Below are the outward shift of the neighbours and defect formation energy of 13 point defects in crystals that contain aluminium. These were computed, not measured. We used PBEsol as run in VASP 6.6.1.

| crystal | crystal structure | defect | mean outward shift of neighbours (Å) | defect formation energy (eV) |
|---|---|---|---|---|
| Al3As2P | Cc | P vacancy, cell of 35 atoms | −0.239 | 4.056 |
| Al5GaP6 | P3m1 | Al vacancy (site 3 of 5), cell of 35 atoms | −0.169 | 5.069 |
| MgTiAl2O6 | P-3m1 | O vacancy (next to 1 Al), cell of 39 atoms | −0.141 | 5.381 |
| AlIn2SbAs2 | P3m1 | As-on-Sb antisite, cell of 24 atoms | −0.127 | −0.530 |
| Al2InSb3 | P3m1 | Al-on-Sb antisite (site 2 of 6), cell of 36 atoms | −0.126 | 1.675 |
| AlGaIn2As4 | R3m | Al-on-In antisite (site 1 of 2), cell of 32 atoms | −0.123 | −0.542 |
| ScAlAg2 | Heusler | Ag vacancy, cell of 31 atoms | −0.094 | 0.999 |
| AlGaInN3 | P3m1 | N vacancy (next to 3 Ga and 1 In), cell of 23 atoms | −0.060 | 2.808 |
| Al10WMo | P312 | Al vacancy (site 4 of 5), cell of 35 atoms | −0.025 | 2.049 |
| Ti2Al12WMo | I4/mmm | Mo-on-Ti antisite, cell of 32 atoms | 0.003 | 0.453 |
| Al3GaAs2N2 | R3m | Ga-on-As antisite (next to 4 Al), cell of 32 atoms | 0.019 | 1.083 |
| AlGaIn2O6 | P-6m2 | In-on-Ga antisite, cell of 40 atoms | 0.122 | 1.452 |
| Ba2TaAlO6 | Fm-3m | Ta vacancy, cell of 39 atoms | 0.174 | 16.987 |

Of all the crystals, the Ta vacancy in Ba2TaAlO6 reached the largest outward shift of the neighbours: 0.174 Å. The P vacancy in Al3As2P had the smallest outward shift of the neighbours: −0.239 Å. No clear pattern connected outward shift of the neighbours with defect formation energy among these crystals. The mean outward shift of the neighbours was 0.052 Å for the 3 crystals that contain oxygen. It was −0.094 Å for all other crystals.

All defects were neutral. Atoms were exchanged with the pure elements to get the energies.